Films with (110) faces: density of states near the Fermi level and work function

We run SIESTA with PW91 on 9 films with (110) faces and report their calculated density of states near the Fermi level and work function in the table. We take the crystal structures as relaxed with PBEsol and do not relax them again.

| crystal | crystal structure | film | DOS within 0.2 eV of the Fermi level (states/eV per atom) | work function (eV) |
|---|---|---|---|---|
| TiGaNiRu(110) | P4mm | 4.3 Å | 0.745 | 4.3 |
| WMoSi3Ge(110) | P4mm | 6.8 Å | 0.658 | 4.2 |
| MnFeNiPd(110) | P4mm | 7.6 Å | 0.727 | 4.2 |
| Fe2CoRh(110) | P4/mmm | 4.1 Å | 0.692 | 4.5 |
| MnRh(110) | CsCl type | 12.7 Å | 0.905 | 4.2 |
| TiN(110) | rock salt | 8.9 Å | 0.371 | 2.8 |
| Al2CoRu(110) | P4/mmm | 6.2 Å | 1.063 | 4.6 |
| Mn2CoNi(110) | P4/mmm | 4.0 Å | 1.168 | 4.4 |
| ZrHf2Ti2N5(110) | I4/mmm | 6.6 Å | 0.374 | 2.2 |

Where the density of states near the Fermi level is higher, the work function is usually larger too. An exception is MnRh(110), whose density of states near the Fermi level of 0.905 states/eV per atom is higher than that of Fe2CoRh(110) (0.692 states/eV per atom), while its work function, 4.2 eV, is smaller than that of Fe2CoRh(110), 4.5 eV. Splitting the table, we find a mean work function of 3.1 eV for the 3 crystals that contain titanium and of 4.3 eV for all others.